# Computed change in volume per atom and density of states near the Fermi level for a set of point defects in crystals that contain yttrium

The following table contains calculated change in volume per atom and density of states near the Fermi level for 7 point defects in crystals that contain yttrium. All calculations used PBEsol and were run in VASP 6.6.1.

| crystal | crystal structure | defect | change in volume (%) | DOS within 0.4 eV of the Fermi level (states/eV per atom) |
|---|---|---|---|---|
| YIr2 | cubic Laves | Ag-doped, cell of 24 atoms | 0.694 | 0.69 |
| YSc2N3 | Fmmm | 25% Zr, −2.25% biaxial strain in the (110) plane | -0.078 | 0.12 |
| YCo5 | P6/mmm | 10% Zn | 1.598 | 1.32 |
| YAs | rock salt | P-doped, cell of 32 atoms | -0.474 | 0.12 |
| YMg2 | P6_3/mmc | 25% Sr | 4.424 | 1.00 |
| YSb | rock salt | 6.25% Sn | 0.049 | 0.21 |
| TbYNi4 | F-43m | 25% Ag | 10.056 | 1.47 |

The change in volume per atom and the density of states near the Fermi level are positively correlated in this set, in that a larger change in volume per atom usually goes together with a higher density of states near the Fermi level. YMg2 with 25% Sr and YCo5 with 10% Zn provide a counterexample. The change in volume per atom of YMg2 with 25% Sr is larger (4.424 % against 1.598 %), but the density of states near the Fermi level of YMg2 with 25% Sr is lower (1.00 states/eV per atom against 1.32 states/eV per atom). The change in volume per atom ranges from -0.474 % for P-doped YAs to 10.056 % for TbYNi4 with 25% Ag.